I ran PBE+D3(BJ) calculations in SIESTA for 6 films that contain aluminium and collected their minimum direct gap and ionisation energy in the table below. The structures were relaxed beforehand with LDA, not with the method used here.

```
crystal             crystal structure    film  minimum direct gap (eV)  ionisation energy (eV)
AlGaO3(11-20)                     R3c   4.9 Å                     2.17                     6.7
AlP(10-10)                   wurtzite   6.6 Å                     2.17                     5.6
AlAs(10-10)                  wurtzite  10.3 Å                     1.76                     5.2
Al3In2As3P2(11-20)                R3m   8.1 Å                     1.54                     5.2
AlB3As2P2(11-20)                  R3m   8.5 Å                     0.86                     5.0
Al3GaSbAs3(010)                    Cm  10.2 Å                     0.97                     4.9
```

On the whole, the minimum direct gap is larger where the ionisation energy is higher. One pair that does not fit is AlB3As2P2(11-20) (ionisation energy 5.0 eV, minimum direct gap 0.86 eV) and Al3GaSbAs3(010) (ionisation energy 4.9 eV, minimum direct gap 0.97 eV). The ionisation energy of AlB3As2P2(11-20) is higher, and still its minimum direct gap is smaller.